The table that follows gathers 11 films with (100) faces together with their band gap, electron affinity and ionisation energy. The values are not measured but calculated, with r2SCAN+SOC as implemented in the unnamed plane-wave code. The crystal structures used here had previously been relaxed with r2SCAN.

```
crystal        crystal structure    film  band gap (eV)  electron affinity (eV)  ionisation energy (eV)
LaBC(100)                   I4mm   9.9 Å           0.69                    1.71                   2.397
YAl2N3(100)               P2_1/m  11.1 Å           0.25                    2.56                   2.805
BaZn2P2(100)              I4/mmm   5.9 Å           0.31                    3.54                   3.848
LaHS(100)                 P4/nmm  16.3 Å           0.86                    3.01                   3.872
Y4ScAs5(100)                I4/m   9.0 Å           0.20                    3.93                   4.129
ThSbTe(100)               P4/nmm   8.8 Å           0.52                    3.87                   4.393
CuAsS(100)                  Pnma   5.6 Å           0.49                    4.13                   4.622
Cu2SnTe3(100)               Imm2   4.3 Å           0.47                    4.19                   4.658
Cu2SiTe3(100)               Imm2   4.2 Å           0.88                    3.86                   4.739
Cu2GeS3(100)                Imm2   7.5 Å           0.33                    4.96                   5.293
Ag2S(100)               P4_32_12   8.9 Å           1.21                    4.46                   5.671
```

The highest ionisation energy in the table belongs to Ag2S(100) and the lowest to LaBC(100). By and large, ionisation energy and electron affinity move in the same direction in this table.

Consider Cu2SiTe3(100) and Y4ScAs5(100). The ionisation energy is 4.739 eV for Cu2SiTe3(100) and 4.129 eV for Y4ScAs5(100), so Cu2SiTe3(100) has the higher ionisation energy. Its electron affinity, however, is smaller: 3.86 eV, as against 3.93 eV. The 4 crystals that contain sulfur have a mean ionisation energy of 4.864 eV, the others one of 3.853 eV.